Calculated values of the Poisson's ratio and shear modulus follow for 9 crystals of four elements. The method is GFN1-xTB, and the program is tblite.

| crystal | structure | Poisson's ratio | shear modulus (GPa) |
|---|---|---|---|
| NbWMo2S8 | P3m1 | 0.3219 | 22.62 |
| TaSi3Ge2C2 | P3m1 | 0.3787 | 27.31 |
| Al4Ga2As5P | P3m1 | 0.2948 | 30.62 |
| Al4Ga2As5P | Cm | 0.2948 | 30.71 |
| Ga4In2As3P3 | Cm | 0.2987 | 31.01 |
| Si3Ge5SnPb | P1 | 0.3047 | 31.33 |
| Al4GaInP6 | C222 | 0.2895 | 34.61 |
| Nb2Mo2Se5S | Pm | 0.2469 | 39.64 |
| ZrSi4GeN8 | F-43m | 0.2944 | 97.18 |

The highest Poisson's ratio belongs to TaSi3Ge2C2 (0.3787), the lowest Poisson's ratio to Nb2Mo2Se5S (0.2469). In most cases, a crystal whose shear modulus is higher has a lower Poisson's ratio. Si3Ge5SnPb and Al4Ga2As5P (P3m1) run against this tendency. Si3Ge5SnPb has the higher shear modulus, 31.33 GPa against 30.62 GPa, but its Poisson's ratio, 0.3047, is higher than the 0.2948 of Al4Ga2As5P (P3m1).